# Computed volume per atom and density of crystals of space group P3m1 that contain antimony

Below are the volume per atom and density of 12 crystals of space group P3m1 that contain antimony. All values come from PBEsol calculations run in GPAW.

\begin{tabular}{lrr}
\hline
crystal & volume per atom (Å³) & density (g/cm³) \\
\hline
InNi2CuSb & 15.5 & 8.926 \\
AuGe2SbTe5 & 26.4 & 7.706 \\
Ga3BSb4 & 25.7 & 5.710 \\
In3SbAs2 & 30.1 & 5.670 \\
BeGeSb2 & 24.9 & 5.430 \\
AlIn3Sb4 & 33.0 & 5.403 \\
Ga3SbAs2 & 24.9 & 5.350 \\
AlGaInSb3 & 30.6 & 5.218 \\
GaSb2As3 & 28.9 & 5.143 \\
Al2In4Sb3P3 & 27.9 & 4.815 \\
AlGaSbAs & 25.7 & 4.733 \\
Al3SbAs2 & 24.9 & 3.914 \\
\hline
\end{tabular}

For the density, the range runs from 3.914 g/cm³ for Al3SbAs2 up to 8.926 g/cm³ for InNi2CuSb. For this set of crystals, knowing the density tells us little about the volume per atom.

To get the density, divide the mean atomic mass (in u) by the volume per atom (in Å³) and multiply by 1.6605. That gives g/cm³. If we take only the 5 crystals that contain aluminium, the mean density is 4.817 g/cm³. For the rest it is 6.276 g/cm³. The series Al3SbAs2 3.914 g/cm³, Ga3SbAs2 5.350 g/cm³, In3SbAs2 5.670 g/cm³ differs in one element only, taken further down the same group each time. The density goes up at each step.